Listed: 8 crystals of space group P6_3/mmc, with their shortest interatomic distance, c/a ratio and density from PBEsol calculations in the unnamed code.

| crystal | shortest distance (Å) | c/a | density (g/cm³) |
|---|---|---|---|
| Mn3Sn | 2.43 | 0.79 | 8.89 |
| MnNiGe | 2.31 | 1.29 | 8.61 |
| Cu | 2.52 | 3.29 | 9.33 |
| NiAgO2 | 1.93 | 4.20 | 7.43 |
| Ti2GaC | 2.09 | 4.37 | 5.52 |
| Ti2AlC | 2.09 | 4.49 | 4.11 |
| Ti2InC | 2.11 | 4.52 | 6.30 |
| V2AlC | 2.00 | 4.53 | 5.01 |

The largest shortest interatomic distance belongs to Cu, at 2.52 Å. The smallest belongs to NiAgO2, at 1.93 Å. The density tends to be higher where the shortest interatomic distance is larger. This does not hold for Ti2AlC and NiAgO2. The shortest interatomic distance of Ti2AlC, 2.09 Å, exceeds the 1.93 Å of NiAgO2, but the density of Ti2AlC is lower: 4.11 g/cm³ against 7.43 g/cm³. Similar shortest interatomic distance, different density: Ti2AlC has 2.09 Å and 4.11 g/cm³, Ti2InC has 2.11 Å and 6.30 g/cm³. The 4 crystals that contain carbon have a mean shortest interatomic distance of 2.07 Å, the others one of 2.30 Å.